Table of density and volume per atom for crystals of space group P2/m

The density and volume per atom in the following table are calculated values. They were obtained with PBE in VASP for 19 crystals of space group P2/m. Unlike the other columns, the mean atomic mass comes straight from the formula and not from the calculations.

| crystal | mean atomic mass (u) | density (g/cm³) | volume per atom (Å³) |
|---|---|---|---|
| H | 1 | 0.253 | 6.6 |
| MgH2 | 9 | 1.032 | 14.1 |
| Na4AgS3 | 37 | 1.978 | 31.1 |
| CaB2 | 21 | 2.794 | 12.2 |
| Ga2SiS | 50 | 3.045 | 27.2 |
| Si | 28 | 3.080 | 15.1 |
| Li4TmGe | 45 | 3.771 | 19.8 |
| Sb2Se5 | 91 | 4.054 | 37.4 |
| KTmI4 | 119 | 4.168 | 47.5 |
| SnTeS4 | 62 | 4.253 | 24.4 |
| BaHgI4 | 141 | 4.605 | 50.8 |
| Si2Te3 | 88 | 5.535 | 26.3 |
| Sn7O16 | 47 | 5.883 | 13.3 |
| LaZrO3F | 50 | 6.078 | 13.5 |
| Sb5C2 | 90 | 6.237 | 24.1 |
| Bi2S3 | 103 | 6.354 | 26.9 |
| ZrNb2N4 | 48 | 6.418 | 12.3 |
| PdPt3Se8 | 110 | 7.195 | 25.5 |
| SrMgTa3Sb | 129 | 8.843 | 24.3 |

The highest density in the table belongs to SrMgTa3Sb and the lowest density to H. The density and the mean atomic mass tend to move together in this table, although not every pair of crystals follows the pattern. Not every pair fits. Take ZrNb2N4 (density 6.418 g/cm³, mean atomic mass 48 u) and KTmI4 (density 4.168 g/cm³, mean atomic mass 119 u): ZrNb2N4 has the higher density, yet its mean atomic mass is lower. Although the atoms of KTmI4 are heavier than those of ZrNb2N4, they occupy more space (47.5 Å³ per atom against 12.3 Å³). Since density is mean atomic mass over volume per atom, this explains why KTmI4 has the lower density. On average, the density is 6.378 g/cm³ for the 3 crystals that contain antimony. For the remaining crystals it is 4.153 g/cm³. With PBE, calculated volumes tend to be slightly larger than measured ones, which makes the densities slightly too low.